# Point defects in crystals that contain zinc and their calculated change in volume per atom, distance to the site's neighbours and substitution energy

Calculated values of the change in volume per atom, distance to the site's neighbours and substitution energy are reported for 12 point defects in crystals that contain zinc. UPET was used throughout, with PET-MAD-S 1.6 as the method.

| crystal | crystal structure | defect | change in volume (%) | mean distance to neighbours (Å) | substitution energy (eV) |
|---|---|---|---|---|---|
| ZnSnAs2 | I-42d | Si-doped, cell of 32 atoms | -2.0 | 2.42 | 0.129 |
| LiZn3 | P6_3/mmc | Cu-doped, cell of 24 atoms | -1.3 | 2.67 | 0.369 |
| Mg2Zn2SiGeS8 | C2/m | Al-doped, cell of 28 atoms | -0.2 | 2.43 | -1.540 |
| HgZnTe2 | R3m | Ga-doped, cell of 28 atoms | 0.9 | 2.70 | 0.412 |
| ZnCu | R-3m | Hf-doped, +1.5% biaxial strain in the (111) plane, cell of 32 atoms | 1.2 | 2.66 | 0.569 |
| LaZnPt2 | P6_3/mmc | In-doped, cell of 24 atoms | 1.9 | 2.72 | 0.458 |
| LiZn | Fd-3m | Cd-doped, cell of 32 atoms | 1.9 | 2.74 | -0.049 |
| ZnS | R3m | Br-doped, cell of 30 atoms | 2.2 | 2.65 | 1.115 |
| ZnSnP2 | I-42d | Br-doped, cell of 32 atoms | 2.6 | 2.81 | 0.844 |
| Mg3Zn2O5 | R-3m | Bi-doped, cell of 70 atoms | 2.6 | 2.31 | 3.884 |
| MgZnO2 | Cm | In-doped, cell of 24 atoms | 2.9 | 2.09 | 3.796 |
| Mg5ZnO6 | Cmmm | Sb-doped, cell of 24 atoms | 7.8 | 2.28 | 8.270 |

A higher substitution energy is generally accompanied by a larger change in volume per atom, although the trend is not strict. Contrary to this tendency, Ga-doped HgZnTe2 has a higher substitution energy than Cd-doped LiZn (0.412 eV against -0.049 eV), while its change in volume per atom is smaller (0.9 % against 1.9 %). An additional counterexample is provided by Si-doped ZnSnAs2 relative to Al-doped Mg2Zn2SiGeS8. The higher substitution energy is found for Si-doped ZnSnAs2 (0.129 eV, as opposed to -1.540 eV), while the change in volume per atom of Si-doped ZnSnAs2, at -2.0 %, is smaller than that of Al-doped Mg2Zn2SiGeS8 at -0.2 %. Averaged over the 3 crystals that contain oxygen, the change in volume per atom is 4.4 %. For the rest of the table, the average is 0.8 %. Neutral defects are assumed throughout, and the pure elements serve as the reservoir with which atoms are exchanged.